# Summary of computed surface energy, work function and mean nearest-neighbour distance for films that contain gold

The table lists the surface energy, work function and mean nearest-neighbour distance of 10 films that contain gold, calculated with PBEsol in the unnamed code.

```json
[
  {"crystal": "BeAu(001)", "crystal structure": "P2_13", "film": "7.0 Å", "surface energy (J/m²)": 1.35, "work function (eV)": 4.92, "mean nearest-neighbour distance (Å)": 2.364},
  {"crystal": "AlAu4(10-11)", "crystal structure": "R-3m", "film": "7.7 Å", "surface energy (J/m²)": 1.01, "work function (eV)": 4.87, "mean nearest-neighbour distance (Å)": 2.637},
  {"crystal": "Al3Ni2Au3(110)", "crystal structure": "P4mm", "film": "6.9 Å", "surface energy (J/m²)": 1.08, "work function (eV)": 4.75, "mean nearest-neighbour distance (Å)": 2.537},
  {"crystal": "AuSnAs(100)", "crystal structure": "C2", "film": "6.7 Å", "surface energy (J/m²)": 0.38, "work function (eV)": 4.49, "mean nearest-neighbour distance (Å)": 2.532},
  {"crystal": "CuAuSn2(11-20)", "crystal structure": "P312", "film": "3.7 Å", "surface energy (J/m²)": 0.70, "work function (eV)": 4.43, "mean nearest-neighbour distance (Å)": 2.623},
  {"crystal": "AuSn2Sb2(010)", "crystal structure": "Aea2", "film": "6.6 Å", "surface energy (J/m²)": 0.38, "work function (eV)": 4.27, "mean nearest-neighbour distance (Å)": 2.736},
  {"crystal": "Zn5Au(10-10)", "crystal structure": "P-62m", "film": "12.4 Å", "surface energy (J/m²)": 1.09, "work function (eV)": 3.93, "mean nearest-neighbour distance (Å)": 2.610},
  {"crystal": "Nb8Au(101)", "crystal structure": "I4/mmm", "film": "6.4 Å", "surface energy (J/m²)": 2.62, "work function (eV)": 3.79, "mean nearest-neighbour distance (Å)": 2.673},
  {"crystal": "NaAuPb(110)", "crystal structure": "Fmmm", "film": "4.9 Å", "surface energy (J/m²)": 0.54, "work function (eV)": 3.51, "mean nearest-neighbour distance (Å)": 2.848},
  {"crystal": "Y5AuTe4(001)", "crystal structure": "I4/m", "film": "12.1 Å", "surface energy (J/m²)": 0.58, "work function (eV)": 3.27, "mean nearest-neighbour distance (Å)": 2.915}
]
```

The mean nearest-neighbour distance was largest for Y5AuTe4(001) (2.915 Å) and smallest for BeAu(001) (2.364 Å). The mean nearest-neighbour distance tended to be smaller where the work function was larger, with some exceptions. An exception was AlAu4(10-11), whose work function of 4.87 eV exceeded the 4.49 eV of AuSnAs(100), while its mean nearest-neighbour distance of 2.637 Å was larger than the 2.532 Å of AuSnAs(100).